Table of band gap, density and lattice parameter a for crystals of space group I-4

Calculations with AM05 in VASP 6.6.1 give the band gap, density and lattice parameter a listed below for 11 crystals of space group I-4.

```
crystal,band gap (eV),density (g/cm³),a (Å)
ZnCu2GeTe4,0.0,6.001,5.9938
GaInHgTe4,0.5,6.361,6.1006
Ga4Ge2SeS,0.5,4.853,5.6565
Ga2CdTe4,1.1,5.614,6.1691
Ga2CdSe4,1.4,5.200,5.7837
ScPS4,1.5,2.374,6.0260
MgAlGaSe4,2.3,4.056,5.7660
Zr2TiGeO8,3.2,5.665,4.9113
Na2AlGaS4,3.2,2.456,6.3095
SiGeO4,4.6,2.876,5.0372
BeSO4,7.2,2.388,4.5871
```

As a general tendency, the band gap is smaller where the density is higher. The tendency does not hold for every pair. For Zr2TiGeO8, the density is higher than for Ga4Ge2SeS (5.665 g/cm³ and 4.853 g/cm³), but the band gap is larger (3.2 eV and 0.5 eV).